### Computed effective electron mass and band gap of crystals that contain silicon

Calculated here with optB88-vdW in SIESTA: effective electron mass and band gap of 9 crystals that contain silicon, one row per crystal. Structures were relaxed beforehand with PBE. The mean atomic mass is not a calculated result but follows directly from the formula.

| crystal | structure | electron mass (mₑ) | mean atomic mass (u) | band gap (eV) |
|---|---|---|---|---|
| ZnSiN2 | R3m | 0.218 | 30.37 | 0.8 |
| SiGe3O8 | P2/m | 0.262 | 31.16 | 1.6 |
| Si3Ge2SnN8 | Pm | 0.355 | 32.88 | 2.4 |
| SiC | P6_3mc | 0.393 | 20.05 | 1.9 |
| SiGeTeS3 | P2 | 0.787 | 54.08 | 1.7 |
| SiGeTeS3 | P1 | 0.803 | 54.08 | 1.4 |
| HfSiN2O | Cc | 0.808 | 50.12 | 3.7 |
| SiGeO4 | C2 | 1.496 | 27.45 | 4.1 |
| ZrSiN2O | Cc | 2.268 | 32.66 | 3.2 |

Crystals with a larger band gap tend to have a larger effective electron mass as well, though not in every case. Compared with SiGeTeS3 (P1), Si3Ge2SnN8 has a larger band gap, 2.4 eV against 1.4 eV, and nevertheless a smaller effective electron mass, 0.355 mₑ against 0.803 mₑ. Mean effective electron mass: 1.208 mₑ for the 4 crystals that contain oxygen, 0.511 mₑ for all others.